Mean nearest-neighbour distance and bulk modulus for crystals of two elements

This page gathers mean nearest-neighbour distance and bulk modulus for 11 crystals of two elements. None of these numbers are measured. They come from PET-OMAD-S calculations run in UPET 0.3.1.

| crystal | structure | mean nearest-neighbour distance (Å) | bulk modulus (GPa) |
|---|---|---|---|
| PtRu3 | Cu3Au type | 2.69 | 309 |
| AgIr3 | P4/mmm | 2.68 | 257 |
| Cu2Pt | cubic Laves | 2.50 | 202 |
| Ge5C7 | Pmm2 | 1.85 | 182 |
| ScB2 | P6/mmm | 2.04 | 178 |
| VSi2 | I4/mmm | 2.53 | 175 |
| Hg2Ir | P4/mmm | 2.74 | 127 |
| Hf2Cu | I4/mmm | 2.81 | 113 |
| LuAu2 | I4/mmm | 2.94 | 109 |
| ZnAl7 | P4/mmm | 2.82 | 76 |
| Li3Bi | P6_3/mmc | 2.74 | 24 |

If you compare pairs of crystals, the one with the larger mean nearest-neighbour distance mostly has the lower bulk modulus. The tendency does not hold for PtRu3 and ScB2. The mean nearest-neighbour distance of PtRu3 is 2.69 Å and that of ScB2 is 2.04 Å, but the bulk modulus of PtRu3 (309 GPa) is higher than that of ScB2 (178 GPa). Likewise, AgIr3 and Ge5C7 do not follow the pattern. Although the mean nearest-neighbour distance of AgIr3 (2.68 Å) is larger than that of Ge5C7 (1.85 Å), the bulk modulus of AgIr3 (257 GPa) is higher than that of Ge5C7 (182 GPa). The bulk modulus ranges from 24 GPa for Li3Bi up to 309 GPa for PtRu3.